**Volume per atom and formation energy, calculated for crystals of two elements**

Below are 11 crystals of two elements with their volume per atom and formation energy. All values were calculated with TM using VASP 6.6.1.

| crystal | volume per atom (Å³) | formation energy (eV/atom) |
|---|---|---|
| ZnS (zinc blende) | 19.328 | -0.7770 |
| LiO (zinc blende) | 10.354 | -0.7598 |
| Al2Ru (Fddd) | 13.668 | -0.6996 |
| Al12W (Im-3) | 16.192 | -0.0558 |
| BiSb (R3m) | 32.102 | -0.0071 |
| TaIr3 (Cu3Au type) | 14.705 | -0.6835 |
| RhIr (R-3m) | 13.892 | -0.0154 |
| AlCu3 (P4/mmm) | 11.883 | -0.1732 |
| Pd3Ru (Cu3Au type) | 14.381 | 0.2045 |
| HfPd3 (Cu3Au type) | 15.551 | -0.8508 |
| Al7Pd3 (Im-3m) | 16.400 | -0.4539 |

The data show no evident relation between the volume per atom and the formation energy. Al2Ru (13.668 Å³) and RhIr (13.892 Å³) differ little in volume per atom. Their formation energy, however, is -0.6996 eV/atom and -0.0154 eV/atom respectively.